PBE+D3(BJ) calculations with VASP were performed for 8 crystals of two elements, and the resulting density and volume per atom are given in the table. The mean atomic mass is not a calculated result but follows directly from the chemical formula.

```
crystal  structure  density (g/cm³)  mean atomic mass (u)  volume per atom (Å³)
TlBr     CsCl type              7.5                   142                 31.46
CsI      rock salt              3.8                   130                 57.27
Ta2N     CdI2 type             15.7                   125                 13.26
BBi           Fmm2              7.6                   110                 23.87
HfN      NiAs type             14.0                    96                 11.44
YSi           Cmcm              4.6                    58                 20.97
LiAg     CsCl type              6.5                    57                 14.60
RbCl4       P6/mmm              2.5                    45                 30.39
```

In most cases, the volume per atom is smaller where the density is higher. One counterexample is found in TlBr, whose density is higher than that of YSi (7.5 g/cm³ against 4.6 g/cm³) while its volume per atom is larger (31.46 Å³ against 20.97 Å³). TlBr is found to be denser than YSi, although its volume per atom is larger. This is explained by the heavier atoms of TlBr, with a mean atomic mass of 142 u against 58 u. The volumes per atom range from 11.44 Å³ for HfN to 57.27 Å³ for CsI.